This table holds calculated elastic constant C33 and minimum optical phonon frequency for 14 crystals of space group P4/mmm. The method was EAM, and the program LAMMPS 22 Jul 2025. Mean atomic masses follow from the formulas alone and are not part of the computed results.

| crystal | mean atomic mass (u) | C33 (GPa) | min. optical phonon at Γ (cm⁻¹) |
|---|---|---|---|
| NiAg | 83.3 | 147.2 | 148.11 |
| CoNi3 | 58.8 | 229.1 | 196.23 |
| FeCoNiPt | 92.1 | 174.0 | 94.73 |
| CoCu9Pt2 | 85.1 | 187.6 | 71.74 |
| CoNi2Pt3 | 126.9 | 244.0 | 63.78 |
| Co7Cu | 59.5 | 204.9 | 74.79 |
| FePd6Pt | 111.2 | 242.5 | 96.33 |
| Fe3Co4Pt | 74.8 | 255.5 | 81.17 |
| Co2PdPt | 104.8 | 242.4 | 96.29 |
| Fe4CoNi2Pt | 74.3 | 173.9 | 106.03 |
| Fe6CoPd5 | 77.2 | 180.5 | 82.05 |
| Fe6CoPt5 | 114.1 | 179.7 | 64.61 |
| Co9Ni2Pt | 70.2 | 219.1 | 84.70 |
| TiTaCo6 | 72.8 | 230.8 | 122.02 |

A plot of the elastic constant C33 against the minimum optical phonon frequency for these crystals would show no clear trend. Although FeCoNiPt and FePd6Pt are close in minimum optical phonon frequency, at 94.73 cm⁻¹ and 96.33 cm⁻¹, their elastic constant C33 is 174.0 GPa and 242.5 GPa respectively.